Comparing crystals of space group F222 by formation energy, volume per atom and lattice parameter b

What follows is a set of 7 crystals of space group F222, with the formation energy, volume per atom and lattice parameter b of each worked out by calculation with LDA in SIESTA.

```
crystal,formation energy (eV/atom),volume per atom (Å³),b (Å)
TiMoSi4,-0.63,13.3,8.116
ScTaGa2As2,-0.46,16.3,8.705
ScTaAl2As2,-0.46,16.4,8.703
ScTaIn2As2,-0.25,18.6,9.063
ScVAl2Sb2,-0.20,18.4,9.013
HfVAl2Sb2,-0.16,18.1,8.980
ScTaCd2As2,-0.15,18.1,8.891
```

Of all the crystals here, ScTaIn2As2 has the largest volume per atom, at 18.6 Å³, and TiMoSi4 the smallest volume per atom, at 13.3 Å³. On the whole, crystals with a larger volume per atom also have a larger lattice parameter b, though the rule is not strict. One pair that breaks the pattern is ScTaAl2As2 and ScTaGa2As2. Although ScTaAl2As2 has a larger volume per atom (16.4 Å³, compared with 16.3 Å³ for ScTaGa2As2), its lattice parameter b is smaller (8.703 Å, compared with 8.705 Å). The volume per atom goes up at some steps and down at others in ScTaAl2As2 16.4 Å³, ScTaGa2As2 16.3 Å³, ScTaIn2As2 18.6 Å³, where one element descends its group.